The entries in the table are the band gap, mean nearest-neighbour distance and density of 16 crystals that contain oxygen, computed with WC in Quantum ESPRESSO 7.5.

\begin{tabular}{lrrr}
\hline
crystal & band gap (eV) & mean nearest-neighbour distance (Å) & density (g/cm³) \\
\hline
ZrSiO4 (I4\_1/amd) & 4.699 & 1.7149 & 4.65 \\
Li2VZnO4 (P-6m2) & 0.000 & 1.8865 & 4.02 \\
BaTiO3 (R3m) & 2.294 & 2.0633 & 6.04 \\
Ca3GeO (Pm-3m) & 0.000 & 2.5282 & 3.41 \\
BeO (zinc blende) & 6.748 & 1.6474 & 3.02 \\
BaSrHfTiO6 (F-43m) & 2.509 & 2.1545 & 6.90 \\
CoO (R-3m) & 0.000 & 2.0789 & 7.06 \\
Y2VAsO8 (I-4m2) & 3.449 & 1.8116 & 4.52 \\
ZnAl2O4 (spinel) & 3.905 & 1.9248 & 4.57 \\
Li2MoGeO6 (R-3) & 2.344 & 1.9102 & 4.84 \\
PbTiO3 (cubic perovskite) & 1.623 & 2.1227 & 8.35 \\
CuO (P4\_2/mmc) & 0.000 & 1.9305 & 6.17 \\
HfGeO4 (P4/mmm) & 0.000 & 2.1189 & 8.72 \\
TiGeN2O (Cc) & 2.576 & 1.8054 & 3.53 \\
CoAgO2 (R-3m) & 0.000 & 2.0773 & 7.93 \\
YVO4 (I4\_1/amd) & 2.906 & 1.8075 & 4.28 \\
\hline
\end{tabular}

There is a general tendency in the table for the mean nearest-neighbour distance to be smaller when the band gap is larger. BaSrHfTiO6 and Li2VZnO4 go against this trend. BaSrHfTiO6 has the larger band gap of the two (2.509 eV against 0.000 eV), yet its mean nearest-neighbour distance, 2.1545 Å, is larger than that of Li2VZnO4, 1.8865 Å.

The band gaps from WC are, as a rule, smaller than measured band gaps.